Using MACE 0.3.16 with MACE-MPA-0+D3(BJ), we calculated the bulk modulus and volume per atom of 14 crystals of space group Pm. The table summarizes the values.

| crystal | bulk modulus (GPa) | volume per atom (Å³) |
|---|---|---|
| Li6AsPO8 | 77.0 | 10.15 |
| Bi2Sb2Te3Se3 | 31.0 | 30.06 |
| Al2Ga2InP5 | 87.2 | 21.30 |
| Ga2In2Sb3As | 50.0 | 30.22 |
| Ga3SbAs2 | 61.7 | 24.67 |
| Si3Ge2SnN8 | 159.2 | 11.92 |
| SiGe2SnO8 | 223.4 | 9.81 |
| Al3SbAs2 | 76.7 | 24.46 |
| Sc2AlGaIn2N6 | 213.8 | 10.89 |
| In3SbAs2 | 50.5 | 30.63 |
| ScBiSb2Te6 | 31.8 | 31.58 |
| In4Te3S | 17.3 | 33.38 |
| Na2Sb2TeSe3 | 37.5 | 26.38 |
| Al5Ga2InTe3Se5 | 28.4 | 27.42 |

The bulk modulus and the volume per atom mostly move in opposite directions. A crystal with a higher bulk modulus usually has a smaller volume per atom. Comparing In3SbAs2 with Al5Ga2InTe3Se5 shows an exception. The bulk modulus of In3SbAs2 is higher (50.5 GPa against 28.4 GPa), while its volume per atom is larger (30.63 Å³ against 27.42 Å³). Si3Ge2SnN8 and Li6AsPO8 likewise go against the tendency. With a bulk modulus of 159.2 GPa, Si3Ge2SnN8 is above Li6AsPO8 at 77.0 GPa. Even so, the volume per atom of Si3Ge2SnN8 is larger: 11.92 Å³ against 10.15 Å³. The series Al3SbAs2 76.7 GPa, Ga3SbAs2 61.7 GPa, In3SbAs2 50.5 GPa replaces one element by the next one down its group. The bulk modulus decreases at every step.